Table of effective hole mass and mean nearest-neighbour distance for crystals that contain copper

The table below covers 8 crystals that contain copper. For each one it gives the effective hole mass and mean nearest-neighbour distance as I computed them with BEEF-vdW in VASP.

| crystal | hole mass (mₑ) | mean nearest-neighbour distance (Å) |
|---|---|---|
| Cu2O (Pn-3m) | 0.6 | 1.8856 |
| TiZnCu2Se2S2 (Fmm2) | 1.0 | 2.3545 |
| MgCu2SiSe4 (I-42m) | 0.4 | 2.4002 |
| Al2CuPSe2 (I-4m2) | 0.5 | 2.4177 |
| MgCuAgSiSe4 (I-4) | 0.3 | 2.4280 |
| Al4Cu2AsPSe4 (C222) | 0.4 | 2.4286 |
| Al2CuAsSe2 (I-4m2) | 0.4 | 2.4632 |
| BaSrCu2S2F2 (P4mm) | 1.1 | 2.4964 |

Of all the entries, BaSrCu2S2F2 comes out with the largest mean nearest-neighbour distance (2.4964 Å), while the smallest mean nearest-neighbour distance belongs to Cu2O (1.8856 Å). The effective hole mass tells you little about the mean nearest-neighbour distance in this table. I don't see a consistent pattern.

Whether all of these crystals can be made is not something these calculations show. Some of them exist only on paper.